The unnamed code was used with r2SCAN to calculate Young's modulus, density of states at the Fermi level and elastic constant C12. The calculations cover 6 crystals of two elements. The table below gives the results. Mean atomic masses are taken from the chemical formulas. They are not outputs of the calculations.

```json
[
  {"crystal": "WN", "structure": "WC type", "mean atomic mass (u)": 98.92, "Young's modulus (GPa)": 472.44, "DOS at the Fermi level (states/eV per atom)": 0.5, "C12 (GPa)": 196.3},
  {"crystal": "ScSb", "structure": "rock salt", "mean atomic mass (u)": 83.36, "Young's modulus (GPa)": 102.97, "DOS at the Fermi level (states/eV per atom)": 0.1, "C12 (GPa)": 25.8},
  {"crystal": "Ag2F", "structure": "CdI2 type", "mean atomic mass (u)": 78.25, "Young's modulus (GPa)": 60.11, "DOS at the Fermi level (states/eV per atom)": 0.1, "C12 (GPa)": 67.7},
  {"crystal": "FeMo", "structure": "CsCl type", "mean atomic mass (u)": 75.90, "Young's modulus (GPa)": 195.44, "DOS at the Fermi level (states/eV per atom)": 0.8, "C12 (GPa)": 169.9},
  {"crystal": "Ti3Zn", "structure": "Cu3Au type", "mean atomic mass (u)": 52.25, "Young's modulus (GPa)": 144.90, "DOS at the Fermi level (states/eV per atom)": 1.1, "C12 (GPa)": 84.0},
  {"crystal": "VN", "structure": "rock salt", "mean atomic mass (u)": 32.47, "Young's modulus (GPa)": 450.30, "DOS at the Fermi level (states/eV per atom)": 0.9, "C12 (GPa)": 177.3}
]
```

The highest Young's modulus in the table is that of WN, 472.44 GPa. The lowest is that of Ag2F, 60.11 GPa. As a rule, the elastic constant C12 is higher in crystals whose Young's modulus is higher. Compare ScSb with Ag2F. The Young's modulus is 102.97 GPa for ScSb and 60.11 GPa for Ag2F, so it is higher for ScSb. The elastic constant C12 is 25.8 GPa for ScSb and 67.7 GPa for Ag2F, which is lower for ScSb.